**Calculated distance to the site's neighbours and change in volume per atom for point defects in crystals that contain hydrogen**

The table lists distance to the site's neighbours and change in volume per atom for 9 point defects in crystals that contain hydrogen. We compute every value with PET-OMat-S+D3(BJ), running UPET 0.3.1.

```
crystal	crystal structure	defect	mean distance to neighbours (Å)	change in volume (%)
LiHS	Pmc2_1	P-doped, cell of 24 atoms	1.43	0.68
AlHO2	Cmc2_1	12.5% Si, +0.8% biaxial strain in the (010) plane	1.83	1.16
BaAlSiH	P3m1	Sn-doped, +0.5% biaxial strain in the (0001) plane, cell of 36 atoms	1.94	0.52
LiHO	P4/nmm	Pd-doped, −1% biaxial strain in the (001) plane, cell of 24 atoms	2.19	-6.29
RbNaH2O2	Pm	Ag-doped, cell of 36 atoms	2.20	-4.16
LiHF2	R-3m	Cd-doped, cell of 64 atoms	2.24	2.76
Cs2InTlH6	Fm-3m	Cd-doped, cell of 40 atoms	2.30	-0.08
SrH2	Pnma	K-doped, cell of 24 atoms	2.73	0.69
RbNaHI	P4mm	12.5% Te	3.04	0.21
```

The change in volume per atom runs from -6.29 % for Pd-doped LiHO up to 2.76 % for Cd-doped LiHF2. Sorting by change in volume per atom doesn't sort the crystals by distance to the site's neighbours in any clear way.

With 0.68 % for P-doped LiHS and 0.69 % for K-doped SrH2, the change in volume per atom barely differs, yet we get 1.43 Å and 2.73 Å for the distance to the site's neighbours. Group the 3 crystals that contain oxygen together, and their mean change in volume per atom comes to -3.10 %. The rest come to 0.80 %.